### Crystals of space group Pmm2 compared by formation energy, density and volume per atom

This table gives calculated formation energy, density and volume per atom of 10 crystals of space group Pmm2. The calculations were done with r2SCAN+D3(BJ) in VASP 6.6.1.

| crystal | formation energy (eV/atom) | density (g/cm³) | volume per atom (Å³) |
|---|---|---|---|
| MgSnO2 | -1.9616 | 4.4 | 16.5 |
| CdSn3O4 | -1.3074 | 6.6 | 16.8 |
| V2ReWS8 | -0.9901 | 5.8 | 17.3 |
| VWMo2S8 | -1.0336 | 5.4 | 17.6 |
| VW2MoS8 | -1.0172 | 6.0 | 17.7 |
| Ta2VMoS8 | -1.1328 | 5.7 | 18.6 |
| TiTa2MoS8 | -1.2005 | 5.5 | 19.0 |
| TaWMo2Se8 | -0.7524 | 7.9 | 20.8 |
| TaReSn2S8 | -0.4927 | 5.7 | 20.9 |
| ZrTaW2Se8 | -0.8239 | 8.0 | 22.0 |

In general, the volume per atom increases with the formation energy, though not in every case. Compare V2ReWS8 and TiTa2MoS8. With -0.9901 eV/atom, the formation energy of V2ReWS8 is higher than the -1.2005 eV/atom of TiTa2MoS8, yet its volume per atom, 17.3 Å³, is smaller than 19.0 Å³. The formation energy ranges from -1.9616 eV/atom for MgSnO2 to -0.4927 eV/atom for TaReSn2S8. These results do not establish that all of the crystals can be synthesized, and some exist only as calculated structures.